## Calculated static permittivity and refractive index of crystals that contain tin

Calculations with PBE in VASP gave the static permittivity and refractive index shown here for 16 crystals that contain tin. The calculations say nothing about whether all of these crystals can be prepared. Some are purely hypothetical.

| crystal | static relative permittivity | long-wavelength refractive index |
|---|---|---|
| SrSnO3 (I4/mcm) | 21.69 | 2.13 |
| SnSiO4 (Cc) | 4.53 | 1.54 |
| LiTiSnSbO6 (R3) | 74.33 | 2.59 |
| MgSnO2 (P2_1/m) | 10.08 | 2.19 |
| MgSnO3 (C2/m) | 12.88 | 1.96 |
| Li2MoSnO6 (R3) | 39.07 | 2.41 |
| Ca2SnO4 (Pbam) | 13.17 | 1.99 |
| SnO2 (P3_121) | 7.59 | 1.91 |
| Sr2HfSnO6 (P4/m) | 41.66 | 2.07 |
| ZrSnPb2O6 (Cm) | 60.54 | 2.41 |
| HfSnO4 (I4_1/amd) | 29.44 | 2.21 |
| Mg2GeSnO4 (Pm) | 11.87 | 2.19 |
| SiGe2SnO8 (P2) | 15.69 | 2.12 |
| Mg2SiSnO6 (R3) | 11.16 | 1.89 |
| TiSnO4 (Pnc2) | 22.76 | 2.36 |
| Zn2GeSnO6 (R3) | 17.41 | 2.17 |

Of all entries, LiTiSnSbO6 has the highest refractive index, 2.59, and SnSiO4 the lowest refractive index, 1.54. A higher refractive index mostly goes with a higher static permittivity in this set. The tendency does not hold in every case. Compare MgSnO2 and Sr2HfSnO6: the former has the higher refractive index (2.19 against 2.07), but its static permittivity is lower (10.08 against 41.66). The comparison of Mg2GeSnO4 with SiGe2SnO8 is also not in line with the tendency: Mg2GeSnO4 has the higher refractive index of the two (2.19 for Mg2GeSnO4, 2.12 for SiGe2SnO8), and nevertheless its static permittivity is lower (11.87 for Mg2GeSnO4, 15.69 for SiGe2SnO8). The 3 crystals that contain silicon have a mean refractive index of 1.85, the remaining ones a mean of 2.20.